Table of density, mean nearest-neighbour distance and band gap for crystals that contain tellurium

The following table gives calculated values for 19 crystals that contain tellurium: the density, mean nearest-neighbour distance and band gap, obtained with r2SCAN+rVV10 in the unnamed plane-wave code. Of the listed quantities, the mean atomic mass is the one that does not depend on the calculations, since the formula determines it.

```
crystal      structure  density (g/cm³)  mean atomic mass (u)  mean nearest-neighbour distance (Å)  band gap (eV)
Te6H2C7            P-1              4.5                  56.8                                1.578           0.33
ZnBe3Te3S          R3m              4.9                  63.4                                2.307           2.14
Zn4TeSe2S         P3m1              5.2                  72.4                                2.425           0.88
ZrSnTe2S2        P-6m2              5.5                  88.2                                2.782           0.00
SiSnTe          P4/nmm              6.1                  91.5                                2.891           0.00
Sb4Te2SeS3          Pm              5.4                  91.7                                2.668           0.58
Sc2GeTe4          R-3m              5.5                  96.1                                2.888           0.84
WMoTeSe3            Cm              8.1                 107.4                                2.560           0.94
Zn2Cd3Te5          R3m              5.7                 110.6                                2.720           1.22
SnSb2Te2Se2        R3m              6.2                 110.8                                2.903           0.17
Sn2TeSe           R-3m              6.3                 111.0                                3.045           0.00
Sb2TeSe           P3m1              6.2                 112.5                                2.942           0.18
In2Bi2Te3S3         Pm              6.5                 112.7                                2.748           0.68
In4Sb2Te8S        C2/m              6.2                 117.0                                2.860           0.00
CdTe         rock salt              7.2                 120.0                                3.023           0.00
Mg2CdHg2Te5       C222              5.8                 120.0                                2.799           1.03
W2TeSe3           P3m1              9.3                 122.0                                2.566           0.96
WTe2            Pmn2_1              9.2                 146.3                                2.744           0.00
Pb2TeSe           Pmmm              8.2                 155.2                                3.112           0.56
```

On the whole, the mean atomic mass and the density rise together: where the mean atomic mass is higher, the density is mostly higher too. Not every pair follows the tendency. Mg2CdHg2Te5 has the higher mean atomic mass (120.0 u, compared with 107.4 u for WMoTeSe3), yet its density is lower (5.8 g/cm³, compared with 8.1 g/cm³). Density is mean atomic mass over volume per atom. The mean atomic mass of Mg2CdHg2Te5 is higher than that of WMoTeSe3, but its volume per atom of 34.147 Å³, against 21.957 Å³, is large enough to make Mg2CdHg2Te5 the less dense crystal.

These results do not tell us whether each crystal can actually be made. Some of them are known only from calculations.